The following table collects calculated values of the elastic constant C12, maximum zone-centre phonon frequency without LO shift, shear modulus and elastic constant C13 for 7 crystals that contain tantalum. Each value was obtained with PET-OMAD-S, as implemented in UPET.

```
crystal,structure,C12 (GPa),"max. phonon at Γ, no LO shift (cm⁻¹)",shear modulus (GPa),C13 (GPa)
TiTaC2,P4/mmm,217.1,654.50,171.05,100.0
Ta2Al5Ag,P4/mmm,131.3,320.25,73.04,80.0
Ta2Nb2BC,P-3m1,111.0,653.00,80.66,119.3
Ta8W,I4/mmm,166.8,146.55,30.16,165.5
CaMg14Ta,P-6m2,36.0,277.66,19.96,15.9
TaNbC2,P3m1,175.8,685.68,144.31,217.9
TaWMo3As5,P3m1,109.7,292.87,94.08,167.8
```

Where the maximum zone-centre phonon frequency without LO shift is higher, the shear modulus is mostly higher too. The tendency does not hold for Ta2Al5Ag and TaWMo3As5: Ta2Al5Ag has the higher maximum zone-centre phonon frequency without LO shift, 320.25 cm⁻¹ against 292.87 cm⁻¹, but a lower shear modulus, 73.04 GPa against 94.08 GPa. The maximum zone-centre phonon frequency without LO shift ranges from 146.55 cm⁻¹ for Ta8W to 685.68 cm⁻¹ for TaNbC2.